UPET 0.3.1 was used with PET-MAD-S 1.6+D3(BJ) for all entries. The table holds mean nearest-neighbour distance and surface energy. It covers 13 films that contain aluminium.

| crystal | crystal structure | film | mean nearest-neighbour distance (Å) | surface energy (J/m²) |
|---|---|---|---|---|
| Al4SbAs3(11-20) | R3m | 4.1 Å | 2.422 | 0.73 |
| Al2In2BAs5(010) | Cm | 7.9 Å | 2.323 | 0.75 |
| AlSb(110) | zinc blende | 11.0 Å | 2.649 | 0.78 |
| Al2SbAs(11-20) | R3m | 10.4 Å | 2.490 | 0.80 |
| Al2Ga2InAs5(11-20) | R3m | 8.2 Å | 2.447 | 0.82 |
| AlInP2(11-20) | R3m | 16.2 Å | 2.389 | 0.94 |
| AlAs(110) | zinc blende | 6.1 Å | 2.427 | 1.03 |
| Al4GaAsP4(11-20) | R3m | 5.8 Å | 2.337 | 1.13 |
| YAlN2(11-20) | P3m1 | 3.5 Å | 1.893 | 1.15 |
| Al2GaP3(100) | I-4m2 | 5.8 Å | 2.325 | 1.17 |
| AlGaO3(100) | C2/m | 20.9 Å | 1.830 | 1.21 |
| Al2GaInO6(10-10) | P-3m1 | 5.5 Å | 1.859 | 1.29 |
| ScAlN2(110) | P4/mmm | 4.3 Å | 2.035 | 1.57 |

The top value of the surface energy belongs to ScAlN2(110): 1.57 J/m². The bottom value belongs to Al4SbAs3(11-20): 0.73 J/m². The surface energy tends to go against the mean nearest-neighbour distance. Crystals whose mean nearest-neighbour distance is larger mostly have a surface energy that is lower. AlAs(110) and Al2In2BAs5(010) break this trend. AlAs(110) has the larger mean nearest-neighbour distance of the two, 2.427 Å against 2.323 Å. Yet its surface energy is higher: 1.03 J/m² against 0.75 J/m². The mean nearest-neighbour distance of Al2In2BAs5(010) is 2.323 Å. The mean nearest-neighbour distance of Al2GaP3(100) is 2.325 Å, nearly the same. The surface energy is 0.75 J/m² for Al2In2BAs5(010) and 1.17 J/m² for Al2GaP3(100).